# Table of elastic constant C33, minimum optical phonon frequency, bulk modulus and longitudinal speed of sound for crystals of space group R3m

I calculated the elastic constant C33, minimum optical phonon frequency, bulk modulus and longitudinal speed of sound of 15 crystals of space group R3m with PET-OMat-S in UPET 0.3.1, and the table below lists the results.

```
crystal      C33 (GPa)  min. optical phonon at Γ (cm⁻¹)  bulk modulus (GPa)  longitudinal speed of sound (km/s)
CrCdTe2          50.46                             31.4                  38                               3.046
ZnInAsSe         93.60                             44.5                  50                               3.988
Al3GaSb3As      105.51                             39.7                  51                               4.598
CdCuSe2          81.23                             41.1                  52                               3.443
AlInAs2         111.23                             52.8                  56                               4.607
SrTiNi2Bi2       75.96                             58.3                  61                               3.609
AlIn4P5         125.00                             40.0                  62                               5.030
Mn2FeCuSb2      145.18                             75.6                  90                               4.405
GaBP2           263.54                            126.5                 104                               7.386
TiAl2Co         222.27                             70.0                 105                               5.317
CaHfPN          212.80                            116.2                 112                               5.547
Ti2Al3PtRu4     337.58                            109.5                 204                               6.168
ZrHf4CN4        398.00                             77.2                 240                               5.976
HfNb2CrC4       401.91                            101.4                 248                               7.196
Zr2Ti5C3N4      442.44                             88.1                 249                               8.940
```

Zr2Ti5C3N4 has the highest bulk modulus in the table (249 GPa), and CrCdTe2 has the lowest bulk modulus (38 GPa). As a rough rule, a higher bulk modulus comes with a higher elastic constant C33 in these crystals. Compare SrTiNi2Bi2 and Al3GaSb3As. The bulk modulus of SrTiNi2Bi2 is higher (61 GPa against 51 GPa), and still its elastic constant C33 is lower (75.96 GPa against 105.51 GPa). Taking only the 3 crystals that contain carbon, I get a mean bulk modulus of 246 GPa. The others give 82 GPa.